Using r2SCAN as implemented in the unnamed plane-wave code, the formation energy and minimum direct gap were computed for 11 crystals that contain titanium. The table summarizes these values. While the other quantities were calculated, the mean atomic mass is obtained simply from the formula.

| crystal | structure | mean atomic mass (u) | formation energy (eV/atom) | minimum direct gap (eV) |
|---|---|---|---|---|
| Ba2ZrTiS6 | Fm-3m | 60.6 | -2.0274 | 0.272 |
| Hf3TiO8 | Cmmm | 59.3 | -3.5283 | 2.059 |
| TiAlCoRu | F-43m | 58.7 | -0.7563 | 0.161 |
| Ba2ZrTiO6 | Fm-3m | 51.0 | -3.5054 | 2.809 |
| BaTiO3 | P4mm | 46.6 | -3.4104 | 2.701 |
| HfTi3O8 | R-3m | 37.5 | -3.2009 | 1.924 |
| SrTiO3 | I4/mcm | 36.7 | -3.4589 | 2.311 |
| BaTiAl2O6 | R32 | 33.5 | -2.9386 | 1.972 |
| SrSc2TiO6 | P4/mmm | 32.1 | -2.7713 | 0.405 |
| Ca2Ti2S3O3 | Fmm2 | 32.0 | -2.5703 | 0.921 |
| CaTiO3 | I4/mcm | 27.2 | -3.4326 | 2.745 |

In general, the formation energy is lower where the minimum direct gap is larger, with some exceptions. The comparison of CaTiO3 with Hf3TiO8 runs against this pattern. Although CaTiO3 has a larger minimum direct gap (2.745 eV versus 2.059 eV), its formation energy of -3.4326 eV/atom is higher than that of Hf3TiO8 (-3.5283 eV/atom). Of all the entries, TiAlCoRu shows the smallest minimum direct gap and Ba2ZrTiO6 the largest, with values of 0.161 eV and 2.809 eV respectively.

A calculation of this kind does not reveal whether a crystal can be made. Some of the crystals considered here exist only on paper.